**Bulk modulus and Young's modulus for a set of crystals that contain calcium**

Here we look at 8 crystals that contain calcium. Their bulk modulus and Young's modulus were calculated in VASP 6.6.1 with r2SCAN, and the table below shows the results. Unlike the other columns, the mean atomic mass was not calculated but simply follows from the formula of each crystal.

```
crystal    structure  bulk modulus (GPa)  mean atomic mass (u)  Young's modulus (GPa)
BaCaNb2O6      Fm-3m              189.00                    46                 226.26
Ca4As2O       I4/mmm               62.43                    47                 110.18
Ca3GeN         Pm-3m               60.73                    41                 100.71
Ca6SiSnN2      Fm-3m               59.97                    42                  97.55
CaMg3H8         Immm               47.99                    10                  66.97
CaSi2         P4_132               68.58                    32                  66.02
CaHg       CsCl type               42.16                   120                  59.96
Ca3SiSe         Imma               35.31                    45                  36.33
```

The Young's modulus is highest for BaCaNb2O6, at 226.26 GPa, and lowest for Ca3SiSe, at 36.33 GPa. There is a general tendency in the table for the Young's modulus to increase as the bulk modulus increases. Not every pair follows the trend. Compare CaSi2 and Ca3GeN: the bulk modulus is 68.58 GPa for CaSi2 and 60.73 GPa for Ca3GeN, while the Young's modulus is 66.02 GPa and 100.71 GPa, so here the Young's modulus is lower for the crystal whose bulk modulus is higher.